For 10 crystals of three elements, the mean nearest-neighbour distance and maximum zone-centre phonon frequency without LO shift given below were calculated with MACE-MPA-0 using MACE 0.3.16. The mean atomic mass is determined by the formula and is independent of the calculations.

| crystal | structure | mean nearest-neighbour distance (Å) | max. phonon at Γ, no LO shift (cm⁻¹) | mean atomic mass (u) |
|---|---|---|---|---|
| HfTiB4 | P6/mmm | 2.01 | 790.18 | 45 |
| Si4SnC5 | I-4 | 1.93 | 775.74 | 29 |
| TiNbN2 | R-3m | 2.14 | 518.46 | 42 |
| NaScO2 | R-3m | 2.23 | 507.65 | 25 |
| ZrHfN2 | P4/nmm | 2.24 | 452.70 | 74 |
| Co3RuSi8 | Cmmm | 2.33 | 358.98 | 42 |
| InSbS4 | Cmmm | 2.53 | 310.63 | 61 |
| Ta6As5P | P-62m | 2.58 | 292.27 | 124 |
| HfSeO | half-Heusler | 2.58 | 258.23 | 91 |
| Mg4Ta2Se9 | P-3c1 | 2.60 | 236.45 | 78 |

A higher maximum zone-centre phonon frequency without LO shift tends to go with a smaller mean nearest-neighbour distance, although not in every case. One departure from the trend concerns HfTiB4 and Si4SnC5. The maximum zone-centre phonon frequency without LO shift is 790.18 cm⁻¹ for HfTiB4 and 775.74 cm⁻¹ for Si4SnC5, while the mean nearest-neighbour distance is 2.01 Å and 1.93 Å respectively, so the mean nearest-neighbour distance of HfTiB4 is larger. The maximum zone-centre phonon frequency without LO shift ranges from 236.45 cm⁻¹ for Mg4Ta2Se9 to 790.18 cm⁻¹ for HfTiB4.